## Calculated density and volume per atom of crystals of three elements

This memo collects calculated density and volume per atom for 12 crystals of three elements. The calculations were run with PET-OMat-S in UPET. The mean atomic mass in the table is not a result of the calculations. It follows directly from the formula.

| crystal | structure | mean atomic mass (u) | density (g/cm³) | volume per atom (Å³) |
|---|---|---|---|---|
| Fe3NiAs8 | P2/m | 68.8 | 7.4 | 15.5 |
| AgSbTe2 | R3m | 121.2 | 5.4 | 37.1 |
| Co3Ni2Si10 | Immm | 38.3 | 4.9 | 12.9 |
| LaGeSn | I-4m2 | 110.1 | 6.6 | 27.8 |
| LiYGe | P6_3mc | 56.2 | 4.6 | 20.1 |
| SrHfC4 | C2/m | 52.4 | 6.3 | 13.9 |
| Sc2GaN3 | Immm | 33.6 | 5.1 | 11.0 |
| Al5FeCu4 | C2/m | 44.5 | 5.4 | 13.8 |
| GaIn4Sb5 | Imm2 | 113.8 | 5.4 | 35.2 |
| NaMnF4 | P2_1/c | 25.7 | 3.1 | 13.6 |
| MgCd3S4 | Pm-3m | 61.2 | 5.0 | 20.2 |
| Si6GeC | R3m | 31.6 | 2.9 | 18.4 |

The density and the mean atomic mass mostly move in the same direction. A crystal with a higher density usually also has a higher mean atomic mass. Comparing Fe3NiAs8 with AgSbTe2 shows an exception. The density of Fe3NiAs8 is higher (7.4 g/cm³ against 5.4 g/cm³), while its mean atomic mass is lower (68.8 u against 121.2 u).

AgSbTe2 is less dense than Fe3NiAs8 even though its atoms are heavier. The reason is that they take up more room, with a volume per atom of 37.1 Å³ against 15.5 Å³. Since density is mean atomic mass divided by volume per atom, the extra volume more than offsets the extra mass. The density ranges from 2.9 g/cm³ for Si6GeC to 7.4 g/cm³ for Fe3NiAs8.